Density of states near the Fermi level and work function across a set of films with (100) faces

For this exercise we calculated the density of states near the Fermi level and work function of 13 films with (100) faces with PBE+rVV10L, using VASP, and collected the results in the table. The crystal structures had been relaxed with PBEsol before these calculations.

| crystal | crystal structure | film | DOS within 0.2 eV of the Fermi level (states/eV per atom) | work function (eV) |
|---|---|---|---|---|
| VPd3(100) | I4/mmm | 3.8 Å | 1.178 | 4.94 |
| VIr3(100) | I4/mmm | 9.5 Å | 1.054 | 5.07 |
| FeCo(100) | Cmmm | 8.4 Å | 1.014 | 4.22 |
| KMg3Hg2Bi3(100) | – | 7 Å, Hg at the surface | 0.693 | 4.36 |
| TiGe2(100) | Fddd | 3.7 Å | 0.675 | 4.06 |
| Ni4PdSi2Ge(100) | – | 9 Å, Pd at the surface | 0.500 | 4.86 |
| CaZnNiP2(100) | I-4m2 | 5.8 Å | 0.452 | 4.19 |
| Al5Ga(100) | C2/m | 18.1 Å | 0.441 | 4.28 |
| WP2(100) | C2/m | 14.8 Å | 0.420 | 4.66 |
| ZrCuSiP(100) | P4/nmm | 3.6 Å | 0.413 | 4.66 |
| Cu2AuSn(100) | Ama2 | 6.5 Å | 0.397 | 4.61 |
| NiPdSi2(100) | Pmn2_1 | 10.2 Å | 0.382 | 4.77 |
| Ni2SiGe(100) | – | 9 Å, Ge at the surface | 0.375 | 4.66 |

No crystal in the table exceeds VPd3(100) in density of states near the Fermi level (1.178 states/eV per atom), and none falls below Ni2SiGe(100) (0.375 states/eV per atom). In this table the work function and the density of states near the Fermi level show no clear relation to each other. Among the crystals that contain silicon, 4 in number, the density of states near the Fermi level averages 0.417 states/eV per atom. The other crystals average 0.703 states/eV per atom.